Calculated density of states near the Fermi level and mean nearest-neighbour distance for crystals of space group P4/nmm

The density of states near the Fermi level and mean nearest-neighbour distance given below for 10 crystals of space group P4/nmm come from calculations with r2SCAN in VASP. The mean atomic mass needs no calculation, as it follows from the formula alone.

| crystal | DOS within 0.2 eV of the Fermi level (states/eV per atom) | mean atomic mass (u) | mean nearest-neighbour distance (Å) |
|---|---|---|---|
| LiSnP | 0.4 | 52.21 | 2.470 |
| LaFeAsO | 0.5 | 71.42 | 2.337 |
| ZrWN | 0.9 | 96.36 | 2.217 |
| PdSiGe | 0.6 | 69.05 | 2.544 |
| InMo | 0.4 | 105.38 | 2.793 |
| NaHgSb | 0.2 | 115.11 | 3.055 |
| LiTi | 0.8 | 27.40 | 2.791 |
| HgHF | 0.2 | 73.53 | 2.251 |
| NbW | 0.6 | 138.37 | 2.782 |
| Mg2Ge | 0.2 | 40.41 | 2.697 |

Although the mean nearest-neighbour distance is almost identical for InMo (2.793 Å) and LiTi (2.791 Å), the density of states near the Fermi level is 0.4 states/eV per atom for the former and 0.8 states/eV per atom for the latter. Across this set, knowing the mean nearest-neighbour distance of a crystal says little about its density of states near the Fermi level.